For 11 crystals that contain aluminium, the table gives the mean nearest-neighbour distance and density as calculated with PBEsol in VASP. Some of these crystals exist only on paper, and calculations of this kind do not tell whether the others can be made.

```json
[
  {"crystal": "NaAlAgBS4", "structure": "I-4", "mean nearest-neighbour distance (Å)": 2.15, "density (g/cm³)": 3.3},
  {"crystal": "Al6SbAs3P2", "structure": "Cm", "mean nearest-neighbour distance (Å)": 2.42, "density (g/cm³)": 3.4},
  {"crystal": "KZr2AlO6", "structure": "P4/mmm", "mean nearest-neighbour distance (Å)": 2.17, "density (g/cm³)": 4.3},
  {"crystal": "Al6Se7", "structure": "P2_1/m", "mean nearest-neighbour distance (Å)": 2.53, "density (g/cm³)": 4.4},
  {"crystal": "AlGaSbAs", "structure": "P3m1", "mean nearest-neighbour distance (Å)": 2.52, "density (g/cm³)": 4.7},
  {"crystal": "LaAlO3", "structure": "C2/m", "mean nearest-neighbour distance (Å)": 1.96, "density (g/cm³)": 5.1},
  {"crystal": "Al6CoRhRu4", "structure": "P4mm", "mean nearest-neighbour distance (Å)": 2.55, "density (g/cm³)": 7.8},
  {"crystal": "Al3Cu3Ru4", "structure": "Cm", "mean nearest-neighbour distance (Å)": 2.55, "density (g/cm³)": 8.6},
  {"crystal": "Al3Pd5", "structure": "Pbam", "mean nearest-neighbour distance (Å)": 2.55, "density (g/cm³)": 9.0},
  {"crystal": "Al2CuRh3", "structure": "P4/mmm", "mean nearest-neighbour distance (Å)": 2.54, "density (g/cm³)": 9.1},
  {"crystal": "Hf3Ti3Al2Pt", "structure": "Amm2", "mean nearest-neighbour distance (Å)": 2.72, "density (g/cm³)": 9.4}
]
```

The mean nearest-neighbour distance mostly increases along with the density: a higher density usually comes with a larger mean nearest-neighbour distance. LaAlO3 departs from this trend: its density is higher than that of Al6SbAs3P2 (5.1 g/cm³ against 3.4 g/cm³), yet its mean nearest-neighbour distance is smaller (1.96 Å against 2.42 Å). With 2.72 Å, Hf3Ti3Al2Pt tops the table in mean nearest-neighbour distance, and LaAlO3 comes last with 1.96 Å.